### A comparison of transverse speed of sound and shear modulus across crystals that contain cobalt

The transverse speed of sound and shear modulus shown below were computed for 15 crystals that contain cobalt using SevenNet-l3i5 in SevenNet.

```
crystal	transverse speed of sound (km/s)	shear modulus (GPa)
Co2RuSi6 (P-3m1)	2.1	22.6
Ta9FeCoS6 (P-6)	1.6	27.0
CoNi2IrSi4 (Pm)	2.4	44.7
CoCu2 (I4/mmm)	2.4	52.5
ZrHfCoNi3Si4 (P2)	2.7	55.9
TiV3CoPd3Si4 (Pm)	2.9	56.5
ZrHfCo2Ni2Si4 (C2/m)	2.8	58.4
VCo2PdSi2 (P2_1/m)	2.8	59.5
FeCo2Ni (P2/m)	2.8	68.0
Al8Co3Ir5 (Pmmm)	2.7	78.9
MnCoIr (Imma)	2.6	80.7
CoNi2Pt (P2/m)	2.5	81.4
CoNiCu (Imm2)	3.1	85.4
MnCoNi2 (P2/m)	3.2	87.1
Co5Ir (C2/m)	2.8	93.4
```

Crystals with a higher transverse speed of sound tend to have a higher shear modulus as well. Among the departures from this tendency is TiV3CoPd3Si4. Its transverse speed of sound of 2.9 km/s exceeds the 2.5 km/s of CoNi2Pt, whereas its shear modulus (56.5 GPa) is lower than the 81.4 GPa found for CoNi2Pt.

Averaged over the 6 crystals that contain silicon, the shear modulus is 49.6 GPa, while the remaining crystals average 72.7 GPa. Of all entries, Co5Ir shows the highest shear modulus and Co2RuSi6 the lowest.